Table of elastic constant C44 and volume per atom for crystals of the CsCl type

Calculated values of the elastic constant C44 and volume per atom follow for 17 crystals of the CsCl type. The method is MACE-MPA-0, and the program is MACE 0.3.16.

```
crystal  C44 (GPa)  volume per atom (Å³)
ZnRe        117.12                14.127
FeRh        109.07                13.723
TiZn        107.08                15.464
GaRu         85.44                14.022
TaW          75.51                17.086
GaNi         74.63                12.421
TiCu         74.54                14.596
GaIr         69.92                14.211
TiAg         66.95                17.777
HfPt         52.09                18.527
TaMo         48.74                16.884
MgAu         46.10                17.993
CdAg         39.03                19.385
NbCo         37.47                14.630
AgPb         10.25                24.833
InAg          8.54                21.260
InSb          6.67                27.304
```

The volume per atom ranges from 12.421 Å³ for GaNi to 27.304 Å³ for InSb. The elastic constant C44 tends to fall as the volume per atom rises.

Compare TiAg with NbCo: the volume per atom is 17.777 Å³ and 14.630 Å³, so TiAg has the larger volume per atom. The elastic constant C44 of TiAg (66.95 GPa) is nevertheless higher than that of NbCo (37.47 GPa). Mean volume per atom: 20.814 Å³ for the 4 crystals that contain silver, 16.230 Å³ for the rest.